The table holds calculated formation energy, minimum optical phonon frequency and band gap. It covers 6 crystals that contain oxygen. The calculations used PBE in VASP 6.6.1.

| crystal | structure | formation energy (eV/atom) | min. optical phonon at Γ (cm⁻¹) | band gap (eV) |
|---|---|---|---|---|
| IrWO4 | Cmmm | -1.3599 | 109.80 | 0.00 |
| Zn3CdO4 | P3m1 | -1.2960 | 43.14 | 0.18 |
| RbLaTi2O6 | P4/mmm | -3.0200 | -162.47 | 1.72 |
| SrLaNbZnO6 | F-43m | -2.6870 | -226.69 | 2.55 |
| LaTaO4 | R-3m | -3.0638 | -158.98 | 2.63 |
| NaYO2 | R-3m | -2.8228 | 124.27 | 4.27 |

In most cases a higher formation energy goes with a smaller band gap. This is a tendency, not a law. Not every pair fits. For Zn3CdO4 the formation energy is -1.2960 eV/atom and the band gap is 0.18 eV. For IrWO4 they are -1.3599 eV/atom and 0.00 eV. The band gap of Zn3CdO4 is larger, although its formation energy is higher. Of all entries, Zn3CdO4 has the highest formation energy: -1.2960 eV/atom. At the other end is LaTaO4, with -3.0638 eV/atom. Read the negative entries as imaginary frequencies. They show that the structure is not stable in this form.